The longitudinal speed of sound, shear modulus and minimum optical phonon frequency of crystals that contain oxygen

The table covers 12 crystals that contain oxygen. Its columns give the longitudinal speed of sound, shear modulus and minimum optical phonon frequency, as calculated with PBEsol in the unnamed code.

| crystal | longitudinal speed of sound (km/s) | shear modulus (GPa) | min. optical phonon at Γ (cm⁻¹) |
|---|---|---|---|
| GaInO3 (R-3) | 6.5 | 74.66 | 131 |
| Li2ScInO4 (I-4m2) | 6.4 | 62.57 | 130 |
| MgZnSn2O6 (R3) | 6.2 | 63.48 | 124 |
| ZnAlNO (Pca2_1) | 7.7 | 75.67 | 121 |
| Ca4P2O (I4/mmm) | 6.9 | 46.88 | 103 |
| TiZn2PbO6 (R3) | 5.9 | 61.30 | 96 |
| LuTaO4 (Pnc2) | 4.4 | 35.94 | 91 |
| LuGa2InO6 (P-3m1) | 6.2 | 77.64 | 77 |
| LaTaO4 (Cmc2_1) | 5.4 | 69.98 | 55 |
| Hf2TiO6 (C222) | 4.6 | 8.92 | 13 |
| TiSnO4 (Cmmm) | 7.8 | 100.09 | −105 |
| Mg2HfTiO6 (P4/mmm) | 7.6 | 83.13 | −303 |

Crystals with a higher shear modulus mostly have a higher longitudinal speed of sound as well. LaTaO4 goes against this tendency when set beside Ca4P2O. Its shear modulus is higher (69.98 GPa against 46.88 GPa). Its longitudinal speed of sound is lower (5.4 km/s against 6.9 km/s). The lowest longitudinal speed of sound is found for LuTaO4, with 4.4 km/s. The highest is found for TiSnO4, with 7.8 km/s.

An imaginary phonon frequency appears in the table as a negative value. Where one occurs, the structure is not stable in its present form.